Minimum optical phonon frequency and shear modulus of crystals of two elements

Below are minimum optical phonon frequency and shear modulus for 10 crystals of two elements. All values come from MACE-MPA-0 calculations run in MACE 0.3.16.

```
crystal    structure  min. optical phonon at Γ (cm⁻¹)  shear modulus (GPa)
LuMg2       P6_3/mmc                            27.71                 11.9
NiPd3           C2/c                            74.55                 56.7
Au3Pd     Cu3Au type                            86.01                 33.3
Al3Ag     Cu3Au type                            87.70                 11.1
WMo7            P2/m                           103.39                116.2
Ni3Pd2          C2/m                           103.91                 62.9
WMo3            C2/m                           130.97                122.2
V2Mo     cubic Laves                           136.56                 73.3
Nb3W4           C2/m                           137.05                 97.1
NbP           I4_1md                           138.67                109.0
```

Crystals with higher shear moduli mostly have higher minimum optical phonon frequencies as well. Compare WMo7 and V2Mo. With 116.2 GPa, the shear modulus of WMo7 is higher than the 73.3 GPa of V2Mo, yet its minimum optical phonon frequency, 103.39 cm⁻¹, is lower than 136.56 cm⁻¹. No crystal in the table exceeds the minimum optical phonon frequency of NbP, 138.67 cm⁻¹, and none falls below that of LuMg2, 27.71 cm⁻¹.